Calculations with MACE-MPA-0 in MACE 0.3.16 gave the density and minimum optical phonon frequency of 9 crystals of space group P2/m, which are listed in the table.

| crystal | density (g/cm³) | min. optical phonon at Γ (cm⁻¹) |
|---|---|---|
| MnNiPdPt | 12.09 | 65.62 |
| RhIr3O8 | 10.10 | 98.74 |
| HfPtP2Cl2 | 6.91 | -172.08 |
| La4Te3O3 | 6.38 | -149.41 |
| ScIn3Cu4O8 | 5.68 | 33.39 |
| Ge4Te2SeS | 5.65 | -96.93 |
| CaIn2C2 | 5.20 | -135.79 |
| Ti3VO8 | 4.20 | -101.74 |
| Y2Sc2AlInP6 | 4.04 | 64.52 |

At the two ends of the range of density stood MnNiPdPt with 12.09 g/cm³ and Y2Sc2AlInP6 with 4.04 g/cm³. The minimum optical phonon frequency and the density showed no clear relation in this table. The 3 crystals that contain indium had a mean density of 4.97 g/cm³, the others one of 7.55 g/cm³. In the phonon table, imaginary frequencies were written with a negative sign, and any such entry showed that the structure was unstable in this form.